Calculated minimum optical phonon frequency and mean nearest-neighbour distance of crystals of space group Immm that contain silicon

Listed below are 12 crystals of space group Immm that contain silicon with their minimum optical phonon frequency and mean nearest-neighbour distance, calculated in SevenNet 0.13.0 at the SevenNet-l3i5 level.

| crystal | min. optical phonon at Γ (cm⁻¹) | mean nearest-neighbour distance (Å) |
|---|---|---|
| SiGe2SnO8 | −156.97 | 1.8615 |
| SiSnPb2O8 | 59.47 | 1.9356 |
| NiPd2Si6 | 65.59 | 2.3781 |
| Hf2SiSnO8 | 69.91 | 1.9235 |
| Co2Ni3Si10 | 71.63 | 2.3196 |
| NiPt2Si6 | 73.47 | 2.3891 |
| Co2PtSi6 | 87.52 | 2.3351 |
| Si3SnO8 | 88.14 | 1.8121 |
| NiRu2Si6 | 95.22 | 2.3383 |
| WMo3Si8 | 101.23 | 2.6058 |
| TiNbSi2 | 115.74 | 2.6219 |
| TiSi2 | 219.30 | 2.6415 |

The minimum optical phonon frequency is highest for TiSi2, at 219.30 cm⁻¹, and lowest for SiGe2SnO8, at −156.97 cm⁻¹. Ordering the crystals by minimum optical phonon frequency shows that the mean nearest-neighbour distance is generally larger where the minimum optical phonon frequency is higher. Si3SnO8 and NiPd2Si6 depart from this tendency. The minimum optical phonon frequency of Si3SnO8 is higher (88.14 cm⁻¹ against 65.59 cm⁻¹), but its mean nearest-neighbour distance is smaller (1.8121 Å against 2.3781 Å).

In the table of phonon frequencies, a negative value stands for an imaginary mode. Such a mode shows that the structure is unstable as given.